This table summarizes calculated values of density of states near the Fermi level and outward shift of the neighbours for 10 point defects in crystals that contain germanium. Each value comes from r2SCAN, as implemented in the unnamed plane-wave code.

```
crystal    crystal structure                                                            defect  DOS within 0.4 eV of the Fermi level (states/eV per atom)  mean outward shift of neighbours (Å)
Co9Ge4B2               I-42m                                       B vacancy, cell of 29 atoms                                                       0.65                                -0.008
LaIr3Ge2              P6/mmm                                      Ir vacancy, cell of 35 atoms                                                       0.37                                -0.003
W2MoSi5Ge                 Cm   Si vacancy (next to 1 Ge, 1 Mo, 4 Si and 4 W), cell of 26 atoms                                                       0.35                                 0.000
Ge2TeSe2S                  –  S-on-Ge antisite (next to 2 S and 4 Se), sheet, cell of 36 atoms                                                       0.27                                 0.047
Pt2SiGe               P2_1/m                 Si-on-Pt antisite (site 2 of 2), cell of 32 atoms                                                       0.27                                 0.019
PdPtSiGe              Pmc2_1                                      Pd vacancy, cell of 31 atoms                                                       0.26                                -0.089
GeSn             zinc blende                                      Sn vacancy, cell of 31 atoms                                                       0.26                                -0.398
SiGeSn2                 P3m1              Ge vacancy (next to 3 Si and 1 Sn), cell of 31 atoms                                                       0.20                                -0.512
Ge3Sn                   Fmm2       Sn-on-Ge antisite (next to 2 Ge and 2 Sn), cell of 32 atoms                                                       0.07                                 0.131
Si4Ge3C                P-43m                                C-on-Si antisite, cell of 64 atoms                                                       0.07                                -0.310
```

There is no evident connection here between the density of states near the Fermi level and the outward shift of the neighbours. The largest outward shift of the neighbours in the table belongs to the Sn-on-Ge antisite in Ge3Sn (0.131 Å), and the smallest to the Ge vacancy in SiGeSn2 (-0.512 Å). The mean outward shift of the neighbours is -0.260 Å among the 3 crystals that contain tin and -0.049 Å among the remaining ones.